**Crystals that contain nitrogen: elastic constant C12 and shear modulus**

The table below gives calculated elastic constant C12 and shear modulus for 9 crystals that contain nitrogen, obtained with PET-MAD-S 1.6 as implemented in UPET. The column giving mean atomic mass is obtained from each formula and is not an outcome of the calculations.

```
crystal            C12 (GPa)  mean atomic mass (u)  shear modulus (GPa)
V4N (Pm-3m)           193.04                  43.6                    9
VW2CN2 (P3m1)         180.58                  76.4                  182
Zr2MoCN2 (P3m1)       175.95                  53.1                  121
TiNb5N6 (P-6m2)       153.70                  49.7                  184
Ti4TaC2N3 (R3m)       145.61                  43.8                  160
Al3GaInN5 (R3m)       106.83                  33.6                  102
TiNbCN (P3m1)          89.13                  41.7                  133
Ti3NbAl2N2 (P3m1)      53.78                  39.8                  115
KLi2BN2 (I4/mmm)       52.58                  15.3                   32
```

The highest elastic constant C12 in the table belongs to V4N (193.04 GPa), and the lowest to KLi2BN2 (52.58 GPa). As a rule, though not without exception, a higher mean atomic mass is accompanied by a higher elastic constant C12 in this set. One counter-example is Zr2MoCN2, whose mean atomic mass of 53.1 u is higher than the 43.6 u of V4N. Even so, its elastic constant C12 is lower, at 175.95 GPa compared with 193.04 GPa.